This data set lists the density, elastic constant C11 and elastic constant C12 of 12 crystals of four elements, all calculated with PBE in the unnamed code.

```
crystal             density (g/cm³)  C11 (GPa)  C12 (GPa)
TaWMoN3 (R3)                  13.28     610.28     183.29
Al5NiPt2Ru2 (P4mm)             9.49     256.44     164.20
Ti3Al2W3C4 (P-3m1)             8.90     399.84     119.39
V2MnCoBi2 (R3m)                9.92     168.08     107.06
KHf2AlO6 (Fm-3m)               6.13     307.27      68.11
Ga2InAs2N (P3m1)               5.43      75.63      66.37
MgZn2Cd2S5 (R3m)               3.89      87.29      44.81
Sr2SnSbP2 (P4mm)               4.54      68.67      43.94
Mg4SiSn3As8 (P3m1)             4.06      73.46      40.73
CuSnPF (P4/mmm)                5.39      87.46      33.75
AlGaIn2Sb4 (P3m1)              5.08      73.03      28.03
Cd2HgSe2S (I-4m2)              5.92      71.96      27.60
```

The highest elastic constant C11 in the table belongs to TaWMoN3, at 610.28 GPa. The lowest belongs to Sr2SnSbP2, at 68.67 GPa. As a general tendency, the elastic constant C11 is higher where the elastic constant C12 is higher. Compare Ga2InAs2N with CuSnPF. Although Ga2InAs2N has the higher elastic constant C12 (66.37 GPa, against 33.75 GPa for CuSnPF), its elastic constant C11 of 75.63 GPa is lower than the 87.46 GPa of CuSnPF. If the table is split into the 3 crystals that contain tin and the rest, the mean elastic constant C11 is 76.53 GPa for the first group and 227.76 GPa for the second.